The table below lists the maximum atomic spin moment, maximum gap near the Fermi level, outward shift of the neighbours and maximum shift of a host atom of 14 point defects in crystals that contain caesium, all calculated with PBEsol in VASP.

\begin{tabular}{lrrrrrr}
\hline
crystal & crystal structure & defect & max. spin moment of an atom (μB) & max. gap near the Fermi level (eV) & mean outward shift of neighbours (Å) & max. shift of a host atom (Å) \\
\hline
CsKMnH6 & F-43m & Cs vacancy, cell of 35 atoms & 3.0 & 2.226 & 0.04 & 0.102 \\
Cs2ScCoBr6 & P-3m1 & Cs vacancy, cell of 29 atoms & 2.0 & 1.145 & 0.03 & 0.055 \\
CsAlMo2O8 & P-3m1 & Mo vacancy, cell of 35 atoms & 1.5 & 1.255 & -0.46 & 0.833 \\
Cs2PdCl4 & P4/mmm & Cl vacancy, cell of 27 atoms & 0.6 & 1.593 & 0.19 & 0.302 \\
Cs2TeCl6 & Fm-3m & Te-on-Cl antisite, cell of 36 atoms & 0.4 & 1.489 & -0.20 & 0.201 \\
CsInO2 & P6\_3/mmc & In vacancy, cell of 31 atoms & 0.4 & 2.086 & 0.29 & 0.298 \\
Cs3P2Cl9 & P-3m1 & P vacancy, cell of 27 atoms & 0.2 & 2.061 & 0.16 & 0.463 \\
CsCaF3 & cubic perovskite & Ca vacancy, cell of 34 atoms & 0.2 & 7.051 & 0.15 & 0.278 \\
Cs2NaAlCl6 & Fm-3m & Cl vacancy, cell of 29 atoms & 0.2 & 2.874 & -0.06 & 0.088 \\
Cs2PtC2 & P-3m1 & Cs vacancy, cell of 29 atoms & 0.1 & 1.319 & 0.13 & 0.358 \\
Cs2HfF6 & P-3m1 & Cs vacancy, cell of 26 atoms & 0.1 & 7.512 & 0.08 & 0.179 \\
CsKH2F4 & I422 & Cs vacancy, +1.6\% biaxial strain in the (001) plane, cell of 31 atoms & 0.1 & 6.594 & 0.02 & 1.271 \\
CsCl & rock salt & Cl vacancy, cell of 31 atoms & 0.0 & 4.116 & 0.04 & 0.036 \\
CsBr & rock salt & Br vacancy, cell of 31 atoms & 0.0 & 3.711 & 0.02 & 0.024 \\
\hline
\end{tabular}

Among these crystals, the Br vacancy in CsBr has the smallest maximum shift of a host atom, 0.024 Å, while the Cs vacancy in CsKH2F4 has the largest maximum shift of a host atom, 1.271 Å. In this table the maximum gap near the Fermi level and the maximum shift of a host atom show no clear relation to each other. Averaged over the 3 crystals that contain fluorine, the maximum shift of a host atom is 0.576 Å. For the remaining crystals the average is 0.251 Å.